## Computed values of volume per atom and density for crystals of space group I4_1md

The following table holds calculated volume per atom and density for 9 crystals of space group I4_1md. The calculations used CHGNet 0.3.0 and were run in the chgnet package. The column of mean atomic mass follows from the chemical formula and was not calculated.

```
crystal,mean atomic mass (u),volume per atom (Å³),density (g/cm³)
VMnN,40.0,10.3,6.4
HfSiO4,45.1,10.3,7.2
NbN,53.5,11.1,8.0
ZrHfO4,55.6,13.0,7.1
MoP,63.5,14.6,7.2
TaP,106.0,16.0,11.0
NbP,61.9,16.2,6.4
MoAs,85.4,16.5,8.6
NbAs,83.9,17.9,7.8
```

In most cases, where the volume per atom is larger, the mean atomic mass is higher too. NbAs and TaP go against this tendency: NbAs has the larger volume per atom of the two (17.9 Å³ against 16.0 Å³), yet its mean atomic mass, 83.9 u, is lower than that of TaP, 106.0 u. Although the volume per atom of TaP (16.0 Å³) is close to that of NbP (16.2 Å³), their mean atomic masses differ clearly, at 106.0 u and 61.9 u.